# Single layers that contain sulfur compared by density of states near the Fermi level and work function

Listed are 7 single layers that contain sulfur together with their density of states near the Fermi level and work function. The values were calculated in SIESTA 5.4.2 with vdW-DF-cx. The calculations start from structures that had already been relaxed at the PBE+D3(BJ) level.

```
crystal,DOS within 0.2 eV of the Fermi level (states/eV per atom),work function (eV)
TaS2,0.76,6.1
Ta2WS6,0.55,6.1
TaWS4,0.41,6.0
NbWS4,0.46,5.9
Hf3TaSe5S3,0.30,5.2
ReMoS4,0.51,4.6
ReMo4S10,0.35,4.3
```

Separating the 3 crystals that contain tungsten from the others gives mean work function values of 6.0 eV and 5.0 eV respectively. Crystals with a larger work function tend, on the whole, to have a higher density of states near the Fermi level as well. TaWS4 and ReMoS4 illustrate that the relation is not strict: TaWS4 has the larger work function of the two (6.0 eV against 4.6 eV), yet the lower density of states near the Fermi level (0.41 states/eV per atom against 0.51 states/eV per atom).